**Crystals that contain lithium: mean nearest-neighbour distance and maximum zone-centre phonon frequency without LO shift**

This table brings together 10 crystals that contain lithium and reports their mean nearest-neighbour distance and maximum zone-centre phonon frequency without LO shift, which we compute with PET-MAD-S 1.6 in UPET 0.3.1.

| crystal | mean nearest-neighbour distance (Å) | max. phonon at Γ, no LO shift (cm⁻¹) |
|---|---|---|
| CsLiCrO4 (F-43m) | 1.9178 | 914.4 |
| LiCoO2 (R-3m) | 1.9599 | 600.9 |
| Li2O (antifluorite) | 1.9799 | 562.6 |
| Li6SeC (P-6m2) | 2.1748 | 560.0 |
| LiCrRu2 (Heusler) | 2.5102 | 507.2 |
| LiInTe2 (P3m1) | 2.7298 | 368.6 |
| LiMgBi (half-Heusler) | 2.8030 | 381.7 |
| Li2MgIn (Heusler) | 2.8868 | 341.2 |
| LiInBiCl (P-6m2) | 2.9106 | 238.5 |
| Li2La (P6/mmm) | 3.1310 | 302.2 |

The mean nearest-neighbour distance ranges from 1.9178 Å for CsLiCrO4 to 3.1310 Å for Li2La. As a rule, the crystals with the larger mean nearest-neighbour distance show the lower maximum zone-centre phonon frequency without LO shift. Compare LiMgBi with LiInTe2: the mean nearest-neighbour distance of LiMgBi, 2.8030 Å, exceeds that of LiInTe2, 2.7298 Å, yet the maximum zone-centre phonon frequency without LO shift of LiMgBi, 381.7 cm⁻¹, is higher than the 368.6 cm⁻¹ of LiInTe2.